**Computed in-plane Young's modulus, mean nearest-neighbour distance and minimum direct gap for single layers**

I computed the in-plane Young's modulus, mean nearest-neighbour distance and minimum direct gap for 9 single layers with PBE, using CP2K, and collect the results in the following table.

```
crystal  in-plane Young's modulus (N/m)  mean nearest-neighbour distance (Å)  minimum direct gap (eV)
GaClO                              90.9                                2.319                      1.5
TiS3                               86.3                                2.259                      0.3
SrIBr                              15.1                                3.176                      4.5
InSbSe3                            31.4                                2.800                      1.2
B3P2N                             164.3                                1.598                      0.9
YClO                              109.7                                2.507                      5.0
PbS                                18.7                                2.706                      2.1
SnIBr                              14.8                                3.108                      2.6
Ge2SeS                             23.9                                2.476                      1.4
```

In most cases, the crystal with the larger mean nearest-neighbour distance also has the larger minimum direct gap. One counterexample is InSbSe3 compared with GaClO. Its mean nearest-neighbour distance is larger (2.800 Å versus 2.319 Å), while its minimum direct gap is smaller (1.2 eV versus 1.5 eV). The same happens for SnIBr and YClO. Of the two, SnIBr has the larger mean nearest-neighbour distance (3.108 Å, compared with 2.507 Å for YClO), and still its minimum direct gap, 2.6 eV, is smaller than the 5.0 eV I get for YClO. Among these crystals, the minimum direct gap of YClO is largest, at 5.0 eV, while that of TiS3 is smallest, at 0.3 eV.